This table holds calculated values of the density and Debye temperature for 16 crystals of space group P31m. All calculations used PET-OMAD-S and were run in UPET.

```
crystal      density (g/cm³)  elastic Debye temperature (K)
Al6P5N                   2.5                            521
Al5InP6                  2.8                            441
Mg6Te2SeS3               3.0                            226
Al6AsP2N3                3.1                            519
Al6As2PN3                3.4                            443
Al6AsN5                  3.5                            724
GaIn5P6                  4.7                            297
Al2Ga3InSb6              5.2                            234
AlGa2Ag3S6               5.2                            287
SiGe6Sn5                 5.4                            243
In6Sb3As2P               5.5                            203
GaIn5As6                 5.5                            237
Sr3Zn6SbAs5              5.6                            274
Al2In3BN6                5.7                            535
GaIn5N6                  6.8                            394
Hf3Ti2SiC6               7.7                            432
```

Sorting by the density does not put the Debye temperature in any recognisable order here. Sr3Zn6SbAs5 and Al2In3BN6 have nearly the same density (5.6 g/cm³ and 5.7 g/cm³), but clearly different Debye temperature: 274 K against 535 K.